Listed here are 10 point defects in crystals that contain indium with their substitution energy and maximum gap near the Fermi level. The values come from calculations with PBEsol, run in VASP 6.6.1.

```
crystal       crystal structure                                                                defect  substitution energy (eV)  max. gap near the Fermi level (eV)
AlGaIn2As2P2                 Cm                                            Zn-doped, cell of 32 atoms                     0.300                                0.57
ScGaIn2O6                    R3                                            Hg-doped, cell of 40 atoms                     4.580                                1.82
AlIn2As3                  I-4m2                                            Si-doped, cell of 30 atoms                     1.728                                0.30
InAlN2                     P3m1                                             C-doped, cell of 36 atoms                     3.966                                1.02
ScInN2                     R-3m  Zr-doped, +1.6% biaxial strain in the (0001) plane, cell of 28 atoms                    -3.499                                1.50
In2Bi2Sb2Te9                  –                                     Mg-doped, sheet, cell of 30 atoms                    -0.645                                0.35
InAg2BSe4                   I-4                                            Tl-doped, cell of 32 atoms                     0.869                                0.29
YGa2InN4                    I-4                                            Hf-doped, cell of 32 atoms                     0.354                                1.30
YAl3In2N6                  P3m1                                             C-doped, cell of 48 atoms                     4.185                                0.90
Al2InAsP2                  P3m1                                            Si-doped, cell of 54 atoms                     1.948                                1.14
```

Sorting the table by maximum gap near the Fermi level does not bring the substitution energies into any clear order. In this set the substitution energy is highest for Hg-doped ScGaIn2O6 (4.580 eV) and lowest for Zr-doped ScInN2 (-3.499 eV).

All defects here are neutral. Their energies refer to atoms exchanged with the pure elements.